The following table summarises maximum shift of a host atom and maximum gap near the Fermi level for 21 point defects in crystals that contain tin. The values were computed in VASP at the PBEsol level.

| crystal | crystal structure | defect | max. shift of a host atom (Å) | max. gap near the Fermi level (eV) |
|---|---|---|---|---|
| HfSnO4 | Cmmm | Sn-on-Hf antisite, −0.75% biaxial strain in the (001) plane, cell of 24 atoms | 0.01 | 2.234 |
| TiNiSn | half-Heusler | Ti vacancy, cell of 23 atoms | 0.05 | 0.417 |
| Ca3SnO | Pm-3m | Sn vacancy, cell of 34 atoms | 0.07 | 0.418 |
| MgZnSnO4 | Imma | O vacancy (next to 1 Mg, 2 Sn and 1 Zn), cell of 27 atoms | 0.16 | 1.167 |
| Sn3N4 | Fd-3m | N vacancy, cell of 27 atoms | 0.16 | 0.446 |
| ZnCdSn2O6 | R3 | Sn-on-Zn antisite, cell of 40 atoms | 0.17 | 0.874 |
| MgCdSn2O6 | R3 | Cd vacancy, cell of 39 atoms | 0.17 | 1.865 |
| Si2Ge3SnN8 | Pm | Sn-on-Ge antisite (site 1 of 3), cell of 28 atoms | 0.18 | 2.070 |
| HfSn3O8 | Pmmm | O vacancy (site 1 of 4), cell of 23 atoms | 0.19 | 0.839 |
| Mg2SiSnN4 | I-4 | Si-on-Mg antisite (site 1 of 2), cell of 32 atoms | 0.20 | 1.694 |
| Ba2ZrSnO6 | P4/mmm | H interstitial, cell of 31 atoms | 0.28 | 3.147 |
| Si2GeSn3N8 | Pm | Sn-on-Si antisite (site 2 of 2), cell of 28 atoms | 0.31 | 1.075 |
| Mg4Si3SnN8 | P-4 | H interstitial, cell of 33 atoms | 0.39 | 2.119 |
| Hf2Sn2SeS7 | Cm | S vacancy (site 3 of 5), cell of 23 atoms | 0.47 | 0.394 |
| Si5SnN8 | R-3m | O interstitial, cell of 29 atoms | 0.50 | 2.069 |
| Si2SnO6 | C2/c | Sn vacancy, cell of 35 atoms | 0.51 | 3.055 |
| CdSnO3 | C2/m | Sn vacancy, cell of 29 atoms | 0.58 | 0.420 |
| NaSn2BiO6 | R3 | H interstitial, cell of 31 atoms | 0.58 | 1.909 |
| Si7SnC8 | Cm | Si vacancy (site 2 of 7), cell of 31 atoms | 0.77 | 1.054 |
| SiGeSn2O8 | Cmmm | O vacancy (next to 1 Ge, 1 Si and 1 Sn), cell of 23 atoms | 0.79 | 1.851 |
| Si4SnC5 | P3m1 | Sn interstitial, cell of 31 atoms | 1.48 | 0.527 |

For the crystals listed, the maximum gap near the Fermi level shows no clear dependence on the maximum shift of a host atom. Of the crystals listed, the H interstitial in Ba2ZrSnO6 has the largest maximum gap near the Fermi level, at 3.147 eV, and the S vacancy in Hf2Sn2SeS7 the smallest, at 0.394 eV.